Calculations with AM05 in SIESTA 5.4.2 supplied the minimum optical phonon frequency, lattice parameter c and minimum direct gap for the 7 crystals with the wurtzite structure listed here.

```
crystal,min. optical phonon at Γ (cm⁻¹),c (Å),minimum direct gap (eV)
CuI,36.6,6.99,1.651
InP,52.1,6.86,0.688
AlAs,69.7,6.62,1.800
CuBr,34.3,6.57,1.004
CuCl,31.2,6.25,1.095
SiC,253.0,5.07,3.832
AlN,234.8,4.99,4.235
```

The minimum optical phonon frequency ranges from 31.2 cm⁻¹ for CuCl to 253.0 cm⁻¹ for SiC. A larger minimum direct gap usually goes along with a higher minimum optical phonon frequency, although the pattern is not strict.

The trend fails for CuCl against InP: CuCl leads in minimum direct gap (1.095 eV against 0.688 eV), but its minimum optical phonon frequency is lower (31.2 cm⁻¹ against 52.1 cm⁻¹). The sequence CuCl 31.2 cm⁻¹, CuBr 34.3 cm⁻¹, CuI 36.6 cm⁻¹ exchanges one element for the next one down its group, and the minimum optical phonon frequency increases steadily along the way. Separating out the 3 crystals that contain copper gives an average minimum optical phonon frequency of 34.0 cm⁻¹ for this group and 152.4 cm⁻¹ for all others.